Crystals of space group Pm: calculated mean nearest-neighbour distance, minimum optical phonon frequency and effective hole mass

I ran rev-vdW-DF2 calculations in VASP for 6 crystals of space group Pm, and the table below gives the mean nearest-neighbour distance, minimum optical phonon frequency and effective hole mass that came out of them. The column with the mean atomic mass needs no calculation, as it is fixed by the formula.

| crystal | mean nearest-neighbour distance (Å) | min. optical phonon at Γ (cm⁻¹) | hole mass (mₑ) | mean atomic mass (u) |
|---|---|---|---|---|
| HfPtSe2S2 | 2.49 | 74.05 | 0.80 | 99.27 |
| Ge3SnTe2Se2 | 2.71 | 21.32 | 0.43 | 93.72 |
| ZrPtSe2S2 | 2.48 | 77.35 | 0.71 | 84.73 |
| WMoTeS3 | 2.46 | 123.07 | 0.97 | 83.93 |
| Ge4TeSe3 | 2.61 | 19.92 | 0.34 | 81.88 |
| Mg2CdSnO4 | 2.10 | 85.41 | 0.55 | 42.97 |

The mean nearest-neighbour distance tends to move opposite to the minimum optical phonon frequency, in the sense that crystals whose minimum optical phonon frequency is higher mostly have a smaller mean nearest-neighbour distance. An example that does not follow the pattern is Ge3SnTe2Se2, whose minimum optical phonon frequency of 21.32 cm⁻¹ exceeds the 19.92 cm⁻¹ of Ge4TeSe3, while the mean nearest-neighbour distance of Ge3SnTe2Se2 (2.71 Å) is larger than that of Ge4TeSe3 (2.61 Å). WMoTeS3 comes out with the highest minimum optical phonon frequency in the table (123.07 cm⁻¹), and Ge4TeSe3 with the lowest minimum optical phonon frequency (19.92 cm⁻¹).